The following 11 crystals of space group R3 are listed with their minimum optical phonon frequency, elastic constant C33 and elastic constant C12, as calculated with MACE-MPA-0 in the program MACE 0.3.16.

```
crystal,min. optical phonon at Γ (cm⁻¹),C33 (GPa),C12 (GPa)
TiAl3O6,217.3,327.0,168.76
FeNi2AsO6,162.4,325.0,162.66
Si3Ge3N8,168.0,428.5,136.52
Cd2SiSnO6,101.0,188.1,130.59
MgHfZnSiO6,130.1,218.3,125.95
Ti3MoGe4,83.0,243.1,110.72
YAlO3,153.5,258.2,106.96
Li2BiPO6,107.8,68.7,93.01
Li2TaNbO6,134.2,213.3,51.73
LiTa2AgSe6,26.7,72.7,45.24
Na7Pt4Sb,28.2,43.1,18.63
```

Crystals with a higher elastic constant C33 tend to have a higher elastic constant C12 as well. The trend does not hold everywhere. Compared with Cd2SiSnO6, YAlO3 has a higher elastic constant C33 (258.2 GPa against 188.1 GPa), but its elastic constant C12 is lower (106.96 GPa against 130.59 GPa).

Taking the 3 crystals that contain lithium as a group, their mean elastic constant C12 is 63.33 GPa. The remaining crystals average 120.10 GPa. Among these crystals, the elastic constant C12 is highest for TiAl3O6 and lowest for Na7Pt4Sb, at 168.76 GPa and 18.63 GPa respectively.

Calculations of this kind do not show whether all of these crystals can be made, and some of them exist only on paper.